# The Fermi velocity and density of states near the Fermi level of crystals of two elements

Calculations with PBEsol in SIESTA 5.4.2 have given us the Fermi velocity and density of states near the Fermi level of 9 crystals of two elements, which are set out in the table below. All calculations start from structures that had previously been relaxed with LDA. No calculation stands behind the mean atomic mass, which we obtained from the formula of each crystal.

| crystal | structure | mean Fermi velocity (×10⁵ m/s) | DOS within 0.2 eV of the Fermi level (states/eV per atom) | mean atomic mass (u) |
|---|---|---|---|---|
| MoN | NiAs type | 7.1 | 0.456 | 55.0 |
| MoP | NiAs type | 6.2 | 0.414 | 63.5 |
| CoGe | NiAs type | 5.1 | 0.542 | 65.8 |
| TiMo | Cmmm | 4.8 | 1.085 | 71.9 |
| FeRh | Cmmm | 3.6 | 1.249 | 79.4 |
| CoAg | WC type | 2.9 | 1.173 | 83.4 |
| InSb | Pmmn | 12.1 | 0.382 | 118.3 |
| CoPt | R-3m | 4.0 | 1.015 | 127.0 |
| MnBi | NiAs type | 5.2 | 0.523 | 132.0 |

In most cases, the crystals whose Fermi velocity is higher are those whose density of states near the Fermi level is lower. The comparison between MoN and MoP runs the other way. Although the Fermi velocity of MoN is higher, at 7.1 ×10⁵ m/s against 6.2 ×10⁵ m/s, its density of states near the Fermi level is higher, at 0.456 states/eV per atom against 0.414 states/eV per atom. On average, the Fermi velocity is 4.0 ×10⁵ m/s among the 3 crystals that contain cobalt, compared with 6.5 ×10⁵ m/s among the rest of the table. Of all the entries, InSb shows the highest Fermi velocity, namely 12.1 ×10⁵ m/s, and CoAg the lowest, namely 2.9 ×10⁵ m/s.